**Lattice parameter a and formation energy for a set of crystals of space group P3m1 that contain antimony**

The values of lattice parameter a and formation energy in this table are calculated, not measured. They come from LDA runs in GPAW for 15 crystals of space group P3m1 that contain antimony.

```
crystal      a (Å)  formation energy (eV/atom)
Al2SbAs      4.135                      -0.271
Ga6SbAs5     4.034                      -0.266
AlInSbP      4.199                      -0.210
Ga2SbAs      4.118                      -0.185
AlIn3SbAs3   4.245                      -0.181
In6SbAs5     4.305                      -0.177
Al3Ga3Sb5As  4.226                      -0.164
AlGa2Sb3     4.291                      -0.143
In2SbAs      4.386                      -0.121
AlGa2InSb4   4.343                      -0.104
AlSbAsP      3.853                      -0.050
Ga2SbAs3     3.970                      -0.012
CaMn2BiSb    4.244                       0.018
Al5BSb6      4.190                       0.044
InBSb2       4.000                       0.438
```

The lattice parameter a ranges from 3.853 Å for AlSbAsP to 4.386 Å for In2SbAs. Knowing the lattice parameter a of a crystal in this table says little about its formation energy. Along Al2SbAs 4.135 Å, Ga2SbAs 4.118 Å, In2SbAs 4.386 Å, only one element changes, each time to the next one down its group. The lattice parameter a goes up at some steps and down at others.